The table below lists the density and volume per atom of 12 crystals of space group I4/mmm that contain tin, all calculated with PBEsol in GPAW.

```
crystal        density (g/cm³)  volume per atom (Å³)
SrSnBi2                   8.58                  30.2
Si2Sn                     5.14                  18.8
LaNi2Sn2                  8.11                  20.2
Cs2BaSnBr2Cl4             3.47                  39.5
AuSn2                    10.51                  22.9
Cs2CdSnBr2Cl4             4.11                  32.3
Rh2IrSn                  14.24                  15.1
Sn3Te2Se                  6.51                  29.4
Sn4PbTe4S                 6.78                  30.0
Sn4PbTe4Se                6.93                  30.5
V2Sn                      7.91                  15.4
CuAuSn                   11.79                  17.8
```

There is a tendency, rather than a strict rule, for a larger volume per atom to accompany a lower density. One case running against this is SrSnBi2, whose volume per atom (30.2 Å³) exceeds that of Si2Sn (18.8 Å³) while its density (8.58 g/cm³) is higher than that of Si2Sn (5.14 g/cm³). It may seem odd that SrSnBi2, with the larger volume per atom, is denser than Si2Sn. The explanation is simply that its atoms are heavier on average (156.07 u against 58.29 u), and density is mean atomic mass over volume per atom.